## Crystals of space group P3m1: bulk modulus, elastic constant C13 and volume per atom

The table lists bulk modulus, elastic constant C13 and volume per atom for 10 crystals of space group P3m1, calculated with PET-OMat-S in UPET 0.3.1.

| crystal | bulk modulus (GPa) | C13 (GPa) | volume per atom (Å³) |
|---|---|---|---|
| InAuTe2 | 34.18 | 14.4 | 34.85 |
| GaB3P2N2 | 173.87 | 48.3 | 10.34 |
| CoCu4O5 | 131.09 | 107.8 | 11.68 |
| GaIn5Sb6 | 39.21 | 21.5 | 35.51 |
| Be2CdHgSe4 | 52.99 | 35.6 | 23.37 |
| AlGa5SbP5 | 67.68 | 31.4 | 22.23 |
| Ga5BAs6 | 65.55 | 30.6 | 22.13 |
| AlBPN | 154.63 | 50.0 | 11.65 |
| In2Ni2Pd | 105.99 | 63.1 | 16.93 |
| AlCoCu | 132.28 | 78.7 | 12.39 |

A higher bulk modulus tends to go with a higher elastic constant C13. Compare GaB3P2N2 with CoCu4O5. With 173.87 GPa, GaB3P2N2 has the higher bulk modulus (against 131.09 GPa), yet its elastic constant C13 of 48.3 GPa is lower than the 107.8 GPa of CoCu4O5. Elastic constant C13 ranges from 14.4 GPa for InAuTe2 to 107.8 GPa for CoCu4O5. The 4 crystals that contain gallium have a mean elastic constant C13 of 33.0 GPa. The others average 58.3 GPa.